Calculated change in volume per atom and distance to the site's neighbours for point defects in crystals that contain arsenic

I used the unnamed code with PBEsol to calculate the change in volume per atom and distance to the site's neighbours of the 6 point defects in crystals that contain arsenic in this table.

```
crystal     crystal structure                      defect  change in volume (%)  mean distance to neighbours (Å)
ZnCdSi2As4                I-4  Tl-doped, cell of 40 atoms                 1.270                             2.69
In2AsP                 Pmn2_1  Si-doped, cell of 32 atoms                -0.272                             2.55
ZrRuAs                  P-62m  Mo-doped, cell of 27 atoms                -1.135                             3.00
Al3InBAs5                 R3m  Ga-doped, cell of 40 atoms                -1.190                             2.41
TlBAsP                    R3m                      25% Ge                -1.643                             2.19
InAs                 wurtzite                      25% Si                -5.398                             2.48
```

The change in volume per atom ranges from -5.398 % for InAs with 25% Si to 1.270 % for Tl-doped ZnCdSi2As4. On the whole, the change in volume per atom is larger where the distance to the site's neighbours is larger. Mo-doped ZrRuAs and Tl-doped ZnCdSi2As4 go against this. Mo-doped ZrRuAs has the larger distance to the site's neighbours of the two, 3.00 Å compared with 2.69 Å, but its change in volume per atom, -1.135 %, is smaller than the 1.270 % of Tl-doped ZnCdSi2As4.